Using PBE as implemented in VASP, the formation energy, density and band gap were calculated for 7 crystals of space group R3. The results are shown below.

```json
[
  {"crystal": "YAl2GaO6", "formation energy (eV/atom)": -2.7726, "density (g/cm³)": 5.0, "band gap (eV)": 4.051},
  {"crystal": "Co3PdSi3Ge", "formation energy (eV/atom)": -0.4004, "density (g/cm³)": 7.5, "band gap (eV)": 0.000},
  {"crystal": "GaIn2BiS6", "formation energy (eV/atom)": -0.4318, "density (g/cm³)": 5.0, "band gap (eV)": 1.121},
  {"crystal": "Al4NiAg3", "formation energy (eV/atom)": -0.1421, "density (g/cm³)": 6.5, "band gap (eV)": 0.000},
  {"crystal": "V3NiSi4", "formation energy (eV/atom)": -0.4228, "density (g/cm³)": 5.2, "band gap (eV)": 0.000},
  {"crystal": "Mn2InBiO6", "formation energy (eV/atom)": -1.4927, "density (g/cm³)": 7.3, "band gap (eV)": 0.000},
  {"crystal": "Si7Ge", "formation energy (eV/atom)": 0.1650, "density (g/cm³)": 3.0, "band gap (eV)": 0.000}
]
```

If we order the crystals by band gap, the formation energy mostly falls along the list. A case that runs against it is GaIn2BiS6, whose band gap of 1.121 eV exceeds the 0.000 eV of Mn2InBiO6, while its formation energy of −0.4318 eV/atom is higher than the value for Mn2InBiO6, −1.4927 eV/atom. If we separate the 3 crystals that contain silicon from the rest, the mean formation energy is −0.2194 eV/atom for the first group and −1.2098 eV/atom for the second. The highest formation energy in the table is that of Si7Ge, at 0.1650 eV/atom. At the other end stands YAl2GaO6, with −2.7726 eV/atom.